I calculated volume per atom and band gap for 16 crystals that contain magnesium with LDA, using CP2K. The results are collected in the table below. The column with the mean atomic mass comes from the formulas, not from the calculations.

```
crystal         structure  volume per atom (Å³)  band gap (eV)  mean atomic mass (u)
Mg2SiGeN4              Pc                10.969          3.615                    26
MgZn2O3             I-4m2                11.586          1.359                    34
Na2Mg2CS             P4mm                17.578          0.730                    23
CaMg2S3             P-3m1                18.792          2.880                    31
Mg3Cu3As4           P-43m                19.280          0.000                    56
Mg6ZnCdSe8           C2/m                20.160          0.367                    60
Mg2ZnCl6             C2/m                20.548          4.426                    36
MgCl2           CdI2 type                20.822          4.759                    32
Mg6SnP               Amm2                21.571          0.000                    37
MgAlGa3CdSe8          R3m                22.440          0.482                    72
MgPbSeS            P4/mmm                22.774          0.000                    86
Mg2SbSe2         P6_3/mmc                23.975          0.000                    66
Mg2SeS                 Cm                24.113          2.567                    40
Mg3Cd3Se2S4          P3m1                24.555          1.452                    58
Mg3TeSe2             P3m1                28.159          1.372                    60
MgTe          zinc blende                33.071          2.199                    76
```

- I find the largest volume per atom for MgTe (33.071 Å³) and the smallest for Mg2SiGeN4 (10.969 Å³).
- As a rule, the mean atomic mass is higher where the volume per atom is larger, though not in every case.
- Mg3Cd3Se2S4 and MgAlGa3CdSe8 are an exception. Mg3Cd3Se2S4 has the larger volume per atom (24.555 Å³ against 22.440 Å³). Yet its mean atomic mass is lower, at 58 u against 72 u.

LDA usually gives volumes slightly smaller than measured ones, and so densities slightly too high.